The table covers 12 crystals of space group P4/mmm. Its columns give the bulk modulus, minimum optical phonon frequency, Young's modulus and maximum zone-centre phonon frequency without LO shift, as calculated with PET-OMat-S in UPET.

| crystal | bulk modulus (GPa) | min. optical phonon at Γ (cm⁻¹) | Young's modulus (GPa) | max. phonon at Γ, no LO shift (cm⁻¹) |
|---|---|---|---|---|
| Hg3SnTe2S2 | 47.70 | -122.6 | 41.8 | 150 |
| CdSnTeS | 47.82 | -116.3 | 59.7 | 157 |
| La2In8Co | 56.35 | 43.7 | 77.9 | 167 |
| Sr2HfPbO6 | 133.15 | -88.2 | 186.2 | 728 |
| K2WSnO6 | 135.70 | -43.2 | 225.2 | 782 |
| Mn3FeCo12 | 149.99 | 110.3 | 334.4 | 292 |
| FeRuSi4 | 167.49 | 157.6 | 239.1 | 361 |
| AlGa4Co5 | 171.79 | 79.1 | 175.7 | 347 |
| TiAgPt2 | 174.20 | 84.4 | 134.4 | 188 |
| GaCo2NiN | 195.57 | 84.7 | 179.4 | 594 |
| HfNbC2 | 257.75 | 185.2 | 434.2 | 599 |
| NiPt2Os | 261.09 | 95.2 | 282.9 | 201 |

The Young's modulus of HfNbC2 is 434.2 GPa. This is the highest value in the table. The Young's modulus of Hg3SnTe2S2 is the lowest, at 41.8 GPa. Crystals with a higher minimum optical phonon frequency mostly have a higher Young's modulus as well. TiAgPt2 and Sr2HfPbO6 are an exception. TiAgPt2 has the higher minimum optical phonon frequency (84.4 cm⁻¹ against -88.2 cm⁻¹). Yet its Young's modulus is lower, at 134.4 GPa against 186.2 GPa. The 3 crystals that contain tin have a mean Young's modulus of 108.9 GPa. The others have a mean of 227.1 GPa. An imaginary phonon frequency appears in the table as a negative value. Where one occurs, the structure is not stable in its present form.